Maximum shift of a host atom, outward shift of the neighbours and defect formation energy of point defects in crystals that contain aluminium

Calculations with PBEsol in GPAW 26.7.0 provide the maximum shift of a host atom, outward shift of the neighbours and defect formation energy of the 11 point defects in crystals that contain aluminium compiled below.

```
crystal,crystal structure,defect,max. shift of a host atom (Å),mean outward shift of neighbours (Å),defect formation energy (eV)
Al2Ga,C2/c,"Al-on-Ga antisite, cell of 36 atoms",0.0,-0.01,-0.1
Al2Pt,antifluorite,"Pt vacancy, cell of 47 atoms",0.0,-0.02,0.9
AlFe3,Fm-3m,"Fe-on-Al antisite, cell of 32 atoms",0.1,-0.06,0.1
BaAl9Fe2,P6/mmm,"Fe vacancy, cell of 23 atoms",0.1,0.00,1.5
MnAlGe,P4/nmm,"Al vacancy, cell of 23 atoms",0.1,-0.05,1.5
ScAl3O6,R3,"Sc vacancy, cell of 39 atoms",0.2,0.12,12.9
AlGa4As5,R3m,"Ga vacancy (site 3 of 4), cell of 29 atoms",0.3,-0.27,3.3
Al3Sn,I4/mmm,"Al vacancy (site 1 of 2), cell of 31 atoms",0.4,-0.06,0.0
AlAs,Pa-3,"Al vacancy, cell of 31 atoms",0.4,-0.06,2.7
Al5As3P2,Cm,"P vacancy (site 1 of 2), cell of 29 atoms",0.5,-0.23,4.1
AlGaIn2As4,R3m,"Al vacancy, cell of 31 atoms",0.7,-0.26,3.4
```

With 0.12 Å, the Sc vacancy in ScAl3O6 shows the largest outward shift of the neighbours of the crystals listed, whereas the Ga vacancy in AlGa4As5 shows the smallest outward shift of the neighbours, -0.27 Å. For the majority of entries, a larger maximum shift of a host atom is accompanied by a smaller outward shift of the neighbours. The Sc vacancy in ScAl3O6 and the Pt vacancy in Al2Pt depart from this tendency. The Sc vacancy in ScAl3O6 has the larger maximum shift of a host atom (0.2 Å against 0.0 Å), yet its outward shift of the neighbours (0.12 Å) is larger than that of the Pt vacancy in Al2Pt (-0.02 Å). Averaged over the 4 crystals that contain arsenic, the outward shift of the neighbours is -0.21 Å. For the remaining crystals, the mean is -0.01 Å. All defects are taken as neutral. Their energies are given for atoms exchanged with the pure elements.